The table lists the formation energy, volume per atom and maximum zone-centre phonon frequency without LO shift of 7 crystals of space group I4/mmm. All values were calculated with PBE in Quantum ESPRESSO 7.5.

```json
[
  {"crystal": "Ba2PbO4", "formation energy (eV/atom)": -1.9749, "volume per atom (Å³)": 18.3, "max. phonon at Γ, no LO shift (cm⁻¹)": 513.1},
  {"crystal": "ZnIr2B2", "formation energy (eV/atom)": -0.3016, "volume per atom (Å³)": 11.3, "max. phonon at Γ, no LO shift (cm⁻¹)": 709.1},
  {"crystal": "SrN2", "formation energy (eV/atom)": -0.4975, "volume per atom (Å³)": 15.5, "max. phonon at Γ, no LO shift (cm⁻¹)": 1525.8},
  {"crystal": "Ca4Sb2O", "formation energy (eV/atom)": -1.6306, "volume per atom (Å³)": 25.8, "max. phonon at Γ, no LO shift (cm⁻¹)": 319.2},
  {"crystal": "Co2Ir", "formation energy (eV/atom)": 0.0744, "volume per atom (Å³)": 12.3, "max. phonon at Γ, no LO shift (cm⁻¹)": 268.5},
  {"crystal": "Li4AgCl5", "formation energy (eV/atom)": -1.5538, "volume per atom (Å³)": 18.7, "max. phonon at Γ, no LO shift (cm⁻¹)": 341.1},
  {"crystal": "HfPd2", "formation energy (eV/atom)": -0.8081, "volume per atom (Å³)": 17.2, "max. phonon at Γ, no LO shift (cm⁻¹)": 185.7}
]
```

In most cases, the crystal with the higher formation energy has the smaller volume per atom. Ca4Sb2O and Ba2PbO4 go against this tendency. The formation energy of Ca4Sb2O is higher, at −1.6306 eV/atom against −1.9749 eV/atom. Yet its volume per atom is larger, at 25.8 Å³ against 18.3 Å³.